### Poisson's ratio and transverse speed of sound for crystals that contain aluminium

The following Poisson's ratio and transverse speed of sound of 12 crystals that contain aluminium come from calculations I ran in MACE 0.3.16 with MACE-MPA-0. Note on the table: the mean atomic mass is taken from the formula and is not a calculated quantity.

| crystal | structure | Poisson's ratio | mean atomic mass (u) | transverse speed of sound (km/s) |
|---|---|---|---|---|
| Al3FeO6 | R3 | 0.270 | 23.28 | 5.162 |
| MgZnAl4S8 | F-43m | 0.306 | 32.44 | 3.751 |
| AlGa2N3 | P3m1 | 0.243 | 34.74 | 4.443 |
| Sr2AlO4 | I4/mmm | 0.280 | 38.03 | 3.322 |
| Al4CuAg | I422 | 0.374 | 46.56 | 2.329 |
| ZrTaAl12WMo | Pmm2 | 0.247 | 54.73 | 3.925 |
| ScAlBi2O6 | R-3 | 0.231 | 58.59 | 2.925 |
| Al3In2As3P2 | Cm | 0.314 | 59.73 | 2.803 |
| LaLu2AlO6 | Pmn2_1 | 0.321 | 61.18 | 2.562 |
| Ti3Al3Co2IrRu3 | Imm2 | 0.285 | 69.82 | 3.664 |
| TiAl3Pt2 | P-3m1 | 0.369 | 86.50 | 2.003 |
| Al4Bi2SbAs | P-4m2 | 0.324 | 90.32 | 1.996 |

Where the transverse speed of sound is higher, the Poisson's ratio tends to be lower. Al3FeO6 and ScAlBi2O6 go against this: Al3FeO6 has the higher transverse speed of sound of the two (5.162 km/s against 2.925 km/s), yet its Poisson's ratio is higher (0.270 against 0.231). The Poisson's ratio ranges from 0.231 for ScAlBi2O6 to 0.374 for Al4CuAg.